Mean nearest-neighbour distance and minimum optical phonon frequency of crystals of two elements

Using SIESTA at the vdW-DF-cx level, the mean nearest-neighbour distance and minimum optical phonon frequency were computed for 10 crystals of two elements, and the table below reports them.

| crystal | mean nearest-neighbour distance (Å) | min. optical phonon at Γ (cm⁻¹) |
|---|---|---|
| MgIn2 (I4/mmm) | 3.1749 | 59 |
| ZrSe2 (fluorite) | 2.8461 | 120 |
| HfZn2 (cubic Laves) | 2.7018 | 100 |
| Zn2Au (I4/mmm) | 2.6725 | 142 |
| InS (P6_3/mmc) | 2.5537 | 28 |
| GaP (wurtzite) | 2.3782 | 71 |
| NiSi2 (fluorite) | 2.3555 | 306 |
| Ag2O (Pn-3m) | 2.0584 | 39 |
| BP (wurtzite) | 1.9737 | 207 |
| Cu2O (Pn-3m) | 1.8438 | 69 |

Of the crystals in the table, NiSi2 has the highest minimum optical phonon frequency, at 306 cm⁻¹, and InS the lowest minimum optical phonon frequency, at 28 cm⁻¹. The values for minimum optical phonon frequency and mean nearest-neighbour distance appear unrelated in this table.